## The formation energy, density and mean nearest-neighbour distance of crystals of space group Pmm2

For 10 crystals of space group Pmm2 we tabulate the formation energy, density and mean nearest-neighbour distance. These are computed results, obtained with r2SCAN using the unnamed code.

```
crystal	formation energy (eV/atom)	density (g/cm³)	mean nearest-neighbour distance (Å)
Pb6Te3Se2S	-0.570	7.88	3.07
Nb2CuIr	-0.255	11.88	2.73
In2SbAs	-0.294	5.57	2.72
AlGa3Bi3As	-0.104	6.59	2.66
Al2SbAs	-0.415	4.00	2.55
Ga2SbAs	-0.311	5.43	2.54
Ga3BSbP3	-0.222	4.57	2.29
B2SbAs	0.165	5.72	2.16
VGeSnC	0.526	5.69	2.13
Sr4ZrHfTi2O12	-3.506	5.70	2.07
```

Of the crystals listed, VGeSnC has the highest formation energy (0.526 eV/atom) and Sr4ZrHfTi2O12 the lowest (-3.506 eV/atom). Sorting the crystals by formation energy does not bring any clear order to the mean nearest-neighbour distance. Consider B2SbAs 0.165 eV/atom, Al2SbAs -0.415 eV/atom, Ga2SbAs -0.311 eV/atom, In2SbAs -0.294 eV/atom. A single element moves down its group here, yet the formation energy follows no steady trend.